Calculated elastic constant C13 and maximum zone-centre phonon frequency without LO shift of crystals of the CdI2 type

For 6 crystals of the CdI2 type, the elastic constant C13 and maximum zone-centre phonon frequency without LO shift listed here were obtained from calculations with PBE+D3(BJ), carried out in Quantum ESPRESSO.

```
crystal,C13 (GPa),"max. phonon at Γ, no LO shift (cm⁻¹)"
SnSe2,18.9,241
SnO2,14.0,489
CdCl2,10.3,223
MgCl2,6.8,347
MgBr2,6.7,304
MgI2,6.4,267
```

Of the crystals in the table, SnSe2 has the highest elastic constant C13, at 18.9 GPa, and MgI2 the lowest, at 6.4 GPa. Comparison of the maximum zone-centre phonon frequency without LO shift with the elastic constant C13 reveals no consistent tendency in either direction. Of the crystals listed, 3 contain magnesium. Their mean elastic constant C13 is 6.6 GPa, compared with 14.4 GPa for the others.